### Crystals with the wurtzite structure and their calculated elastic constant C11, elastic constant C13, linear thermal expansion coefficient at 300 K and lattice parameter c

This table covers 9 crystals with the wurtzite structure. For each crystal it gives the elastic constant C11, elastic constant C13, linear thermal expansion coefficient at 300 K and lattice parameter c. The values come from calculations with PET-OMAD-S, run in UPET.

| crystal | C11 (GPa) | C13 (GPa) | linear thermal expansion at 300 K (×10⁻⁶/K) | c (Å) |
|---|---|---|---|---|
| MgTe | 52.1 | 25.1 | 1.06 | 7.4103 |
| CuI | 69.5 | 34.2 | 13.23 | 6.9129 |
| GaSb | 85.1 | 22.8 | 7.15 | 7.0980 |
| InP | 106.0 | 36.1 | 4.76 | 6.8154 |
| ZnS | 125.5 | 42.4 | 8.51 | 6.2086 |
| BeS | 183.1 | 34.8 | 5.53 | 5.6312 |
| SnC | 233.8 | 53.4 | 4.07 | 5.8182 |
| BeO | 413.7 | 82.5 | 5.04 | 4.3779 |
| SiC | 490.2 | 39.1 | 2.49 | 5.0499 |

The linear thermal expansion coefficient at 300 K ranges from 1.06 ×10⁻⁶/K for MgTe to 13.23 ×10⁻⁶/K for CuI. No clear link between the linear thermal expansion coefficient at 300 K and the elastic constant C11 appears in this table.